Listed here are 10 crystals of space group P6/mmm together with their elastic constant C33 and Poisson's ratio, each obtained from a SevenNet-l3i5 calculation in SevenNet.

\begin{tabular}{lrr}
\hline
crystal & C33 (GPa) & Poisson's ratio \\
\hline
InNi3Sn2 & 198 & 0.356 \\
HfB2 & 465 & 0.245 \\
FePdSn2 & 128 & 0.374 \\
IrPb & 135 & 0.388 \\
ZrRu3B2 & 396 & 0.351 \\
SrHfCu10 & 180 & 0.351 \\
YCo3NiB & 274 & 0.354 \\
LaCo3Si2 & 278 & 0.309 \\
ZrRh3B2 & 263 & 0.368 \\
MnB2 & 170 & 0.372 \\
\hline
\end{tabular}

In general, the Poisson's ratio tends to be lower where the elastic constant C33 is higher, though not in every case. Not every pair follows the pattern. For ZrRh3B2 and SrHfCu10, the elastic constants C33 are 263 GPa and 180 GPa, so ZrRh3B2 has the higher elastic constant C33, yet the Poisson's ratios are 0.368 and 0.351, and the Poisson's ratio of ZrRh3B2 is the higher one.

Averaged over the 5 crystals that contain boron, the elastic constant C33 is 314 GPa, compared with 184 GPa for the rest. HfB2 shows the highest elastic constant C33 in the table (465 GPa), while the lowest belongs to FePdSn2 (128 GPa).